We calculated the maximum atomic spin moment and gap between filled and empty levels of 19 point defects in crystals that contain oxygen with r2SCAN. The calculations used VASP 6.6.1. The table gives the results. Structural relaxation was done separately, with PBEsol.

| crystal | crystal structure | defect | max. spin moment of an atom (μB) | gap between filled and empty levels (eV) |
|---|---|---|---|---|
| RbAgO | I4/mmm | Co-doped, cell of 36 atoms | 1.89 | 0.647 |
| GeSn3O8 | Immm | Sn vacancy (site 2 of 2), cell of 23 atoms | 0.57 | 0.000 |
| LuNbSi2O8 | I-4m2 | Ga-doped, cell of 36 atoms | 0.15 | 0.000 |
| VPbO3 | P4mm | N-doped, cell of 30 atoms | 0.96 | 0.585 |
| Na14Mn2O9 | P-3 | As-doped, cell of 25 atoms | 4.00 | 0.000 |
| Ti3GeO8 | C222 | 4.17% N | 0.53 | 1.174 |
| MgZn4O5 | R3m | 20% N | 0.66 | 0.000 |
| YNbO4 | P2/c | Y vacancy, cell of 23 atoms | 0.47 | 0.252 |
| Li2TaSbO6 | R3 | Sb vacancy, cell of 39 atoms | 0.86 | 0.000 |
| ZrO2 | P4_2/nmc | Gd-doped, cell of 24 atoms | 6.67 | 0.000 |
| ZrHfO4 | P-4m2 | Cu interstitial, cell of 25 atoms | 0.16 | 0.000 |
| MgZnO2 | P-6m2 | Cu-doped, cell of 32 atoms | 0.67 | 1.127 |
| LiAlO2 | P4_12_12 | Al interstitial, cell of 33 atoms | 0.06 | 0.940 |
| Na2GeO3 | Cmc2_1 | Sb-doped, cell of 36 atoms | 0.19 | 0.615 |
| RbKNb2O6 | Amm2 | 8.33% N | 0.53 | 1.275 |
| YCuO2 | R-3m | 14.3% Cd | 0.20 | 0.053 |
| MoPO5 | P4/n | Mo vacancy, cell of 27 atoms | 1.46 | 0.744 |
| LiMnRhO4 | Imma | Mn-on-Rh antisite, cell of 28 atoms | 2.76 | 0.000 |
| HfTiO4 | Pmc2_1 | 6.25% N | 0.56 | 1.412 |

The largest maximum atomic spin moment in the table belongs to Gd-doped ZrO2 (6.67 μB). The smallest maximum atomic spin moment belongs to the Al interstitial in LiAlO2 (0.06 μB). Maximum atomic spin moment and gap between filled and empty levels vary without a clear pattern across the table. The Sn vacancy in GeSn3O8 and HfTiO4 with 6.25% N nearly match in maximum atomic spin moment: 0.57 μB against 0.56 μB. In gap between filled and empty levels they do not: 0.000 eV against 1.412 eV.